The table lists the shear modulus, longitudinal speed of sound and Debye temperature of 18 crystals that contain magnesium, as calculated with PBE in the unnamed code.

```json
[
  {"crystal": "MgB2", "structure": "P6/mmm", "shear modulus (GPa)": 117, "longitudinal speed of sound (km/s)": 10.713, "elastic Debye temperature (K)": 1025.09},
  {"crystal": "MgZnSi2O6", "structure": "R3", "shear modulus (GPa)": 93, "longitudinal speed of sound (km/s)": 8.351, "elastic Debye temperature (K)": 730.37},
  {"crystal": "MgCoO3", "structure": "R-3", "shear modulus (GPa)": 83, "longitudinal speed of sound (km/s)": 7.840, "elastic Debye temperature (K)": 666.53},
  {"crystal": "Mg3CuO4", "structure": "P2/m", "shear modulus (GPa)": 77, "longitudinal speed of sound (km/s)": 7.707, "elastic Debye temperature (K)": 660.11},
  {"crystal": "MgO", "structure": "P6_3mc", "shear modulus (GPa)": 48, "longitudinal speed of sound (km/s)": 8.093, "elastic Debye temperature (K)": 608.25},
  {"crystal": "MgGa2O4", "structure": "R3m", "shear modulus (GPa)": 78, "longitudinal speed of sound (km/s)": 7.247, "elastic Debye temperature (K)": 592.59},
  {"crystal": "Mg2SnO4", "structure": "Imma", "shear modulus (GPa)": 68, "longitudinal speed of sound (km/s)": 6.927, "elastic Debye temperature (K)": 556.28},
  {"crystal": "Mg2SnO4", "structure": "spinel", "shear modulus (GPa)": 67, "longitudinal speed of sound (km/s)": 6.974, "elastic Debye temperature (K)": 552.46},
  {"crystal": "CaMgHf2P4", "structure": "P4/mmm", "shear modulus (GPa)": 60, "longitudinal speed of sound (km/s)": 5.521, "elastic Debye temperature (K)": 394.75},
  {"crystal": "Li2MgSiS4", "structure": "Pmn2_1", "shear modulus (GPa)": 18, "longitudinal speed of sound (km/s)": 5.769, "elastic Debye temperature (K)": 369.53},
  {"crystal": "MgS2", "structure": "R-3m", "shear modulus (GPa)": 19, "longitudinal speed of sound (km/s)": 5.969, "elastic Debye temperature (K)": 347.85},
  {"crystal": "MgZn3Se4", "structure": "Pm-3m", "shear modulus (GPa)": 34, "longitudinal speed of sound (km/s)": 4.472, "elastic Debye temperature (K)": 301.57},
  {"crystal": "K2MgSnF6", "structure": "C2/m", "shear modulus (GPa)": 18, "longitudinal speed of sound (km/s)": 4.351, "elastic Debye temperature (K)": 298.13},
  {"crystal": "MgZnCd2O4", "structure": "Amm2", "shear modulus (GPa)": 25, "longitudinal speed of sound (km/s)": 5.018, "elastic Debye temperature (K)": 296.89},
  {"crystal": "La4Mg3Zn", "structure": "Im-3m", "shear modulus (GPa)": 22, "longitudinal speed of sound (km/s)": 3.673, "elastic Debye temperature (K)": 225.29},
  {"crystal": "MgMnSe2", "structure": "P-4m2", "shear modulus (GPa)": 15, "longitudinal speed of sound (km/s)": 4.170, "elastic Debye temperature (K)": 224.37},
  {"crystal": "MgZnTe2", "structure": "P4/mmm", "shear modulus (GPa)": 21, "longitudinal speed of sound (km/s)": 3.701, "elastic Debye temperature (K)": 219.32},
  {"crystal": "MgIn3", "structure": "I4/mmm", "shear modulus (GPa)": 8, "longitudinal speed of sound (km/s)": 2.803, "elastic Debye temperature (K)": 129.09}
]
```

The longitudinal speed of sound of MgB2, 10.713 km/s, is the highest value in the table. At the other end, 2.803 km/s is obtained for MgIn3. In general, the longitudinal speed of sound is higher where the Debye temperature is higher. An exception is found for CaMgHf2P4 and MgS2: the Debye temperature of CaMgHf2P4 is higher (394.75 K against 347.85 K), yet its longitudinal speed of sound is lower (5.521 km/s against 5.969 km/s). Averaged over the 8 crystals that contain oxygen, the longitudinal speed of sound is 7.270 km/s. For the remaining crystals, the average is 5.114 km/s.